**Substitution energy, change in volume per atom and distance to the site's neighbours computed for a set of point defects in crystals that contain hydrogen**

This table collects calculated substitution energy, change in volume per atom and distance to the site's neighbours for 9 point defects in crystals that contain hydrogen, obtained with r2SCAN in VASP.

\begin{tabular}{lrrrrr}
\hline
crystal & crystal structure & defect & substitution energy (eV) & change in volume (\%) & mean distance to neighbours (Å) \\
\hline
LiHF2 & R-3m & S-doped, cell of 32 atoms & 6.7 & 7.924 & 1.4362 \\
TiH2 & fluorite & Fe-doped, cell of 24 atoms & 2.2 & -1.682 & 1.8652 \\
LuH2 & fluorite & Ta-doped, cell of 24 atoms & 2.2 & -4.776 & 1.9793 \\
GaHO2 & Pmn2\_1 & Ge-doped, cell of 32 atoms & 3.0 & 2.575 & 2.0805 \\
MnH4Cl2O2 & C2/m & S-doped, cell of 36 atoms & 2.2 & -1.715 & 2.1975 \\
NbH & I4/mmm & Sb-doped, cell of 32 atoms & 1.5 & 0.994 & 2.2483 \\
SrAlSnH & P3m1 & Si-doped, cell of 36 atoms & 0.2 & -1.634 & 2.5001 \\
AcH2 & fluorite & F-doped, cell of 48 atoms & -4.9 & 0.197 & 2.6044 \\
YZrHCl & R3m & Bi-doped, cell of 28 atoms & -1.1 & -0.810 & 3.0460 \\
\hline
\end{tabular}

Most crystals with a higher substitution energy show a smaller distance to the site's neighbours. The tendency does not hold for Ge-doped GaHO2 and Fe-doped TiH2. Although Ge-doped GaHO2 has a higher substitution energy, 3.0 eV against 2.2 eV, its distance to the site's neighbours of 2.0805 Å is larger than the 1.8652 Å of Fe-doped TiH2. S-doped LiHF2 has the highest substitution energy in the set, 6.7 eV, while F-doped AcH2 has the lowest substitution energy, -4.9 eV. Only neutral defects are included. Atoms added or removed are exchanged with the pure elements.